**Table of net spin moment per atom, surface energy and work function for films with (110) faces**

The table lists the net spin moment per atom, surface energy and work function of 8 films with (110) faces, as calculated with PBEsol in SIESTA.

| crystal | crystal structure | film | net moment per atom (μB) | surface energy (J/m²) | work function (eV) |
|---|---|---|---|---|---|
| MnFe3(110) | P4/mmm | 3.9 Å | 3.0 | 3.3 | 3.75 |
| MnPd(110) | CsCl type | 8.7 Å | 2.2 | 1.8 | 4.39 |
| Fe3Ni2(110) | I4/mmm | 3.5 Å | 2.0 | 3.1 | 4.26 |
| LiMnPd2(110) | Heusler | 6.4 Å | 1.1 | 1.6 | 4.16 |
| MnAlNi2(110) | Heusler | 4.0 Å | 1.1 | 2.3 | 4.39 |
| CoNiPd2(110) | Pmm2 | 4.3 Å | 0.8 | 2.0 | 5.10 |
| FeW3(110) | Fm-3m | 8.7 Å | 0.4 | 3.4 | 4.62 |
| BeCoNiGe(110) | F-43m | 5.8 Å | 0.0 | 1.9 | 4.88 |

In general, the work function is smaller where the net spin moment per atom is larger. MnPd(110) and LiMnPd2(110) go against this. Although the net spin moment per atom of MnPd(110) (2.2 μB) is larger than that of LiMnPd2(110) (1.1 μB), a larger work function is obtained for MnPd(110): 4.39 eV against 4.16 eV. For MnFe3(110), a net spin moment per atom of 3.0 μB is calculated, which is the largest in the table. The smallest net spin moment per atom is that of BeCoNiGe(110), 0.0 μB.